Crystals of space group P2/m: maximum atomic spin moments

I ran PBE calculations in GPAW 26.7.0 on 9 crystals of space group P2/m to get their maximum atomic spin moments. The table gives the results. Before these calculations I relaxed the structures with PBE+D3(BJ). I did not calculate the mean atomic mass. It comes from the chemical formula alone.

| crystal | max. spin moment of an atom (μB) | mean atomic mass (u) |
|---|---|---|
| MnPbI2Cl2 | 4.37 | 97.8 |
| VPt3Te8 | 1.77 | 138.1 |
| VPtTe4 | 1.55 | 126.1 |
| VPt3Se8 | 1.45 | 105.7 |
| VPt3S8 | 1.21 | 74.4 |
| HfVSe4 | 1.19 | 90.9 |
| VPtS4 | 1.11 | 62.4 |
| Pt3ReSe2S6 | 1.07 | 93.5 |
| VSbSe4 | 0.90 | 81.4 |

Where the mean atomic mass is higher, the maximum atomic spin moment tends to be larger too, with some exceptions. Pt3ReSe2S6 does not fit this: its mean atomic mass is higher than that of VPt3S8 (93.5 u against 74.4 u), yet its maximum atomic spin moment is smaller (1.07 μB against 1.21 μB). In the series VPt3S8 1.21 μB, VPt3Se8 1.45 μB, VPt3Te8 1.77 μB, where only one element changes down its group, the maximum atomic spin moment increases every time. In this set the maximum atomic spin moment is smallest for VSbSe4 (0.90 μB) and largest for MnPbI2Cl2 (4.37 μB).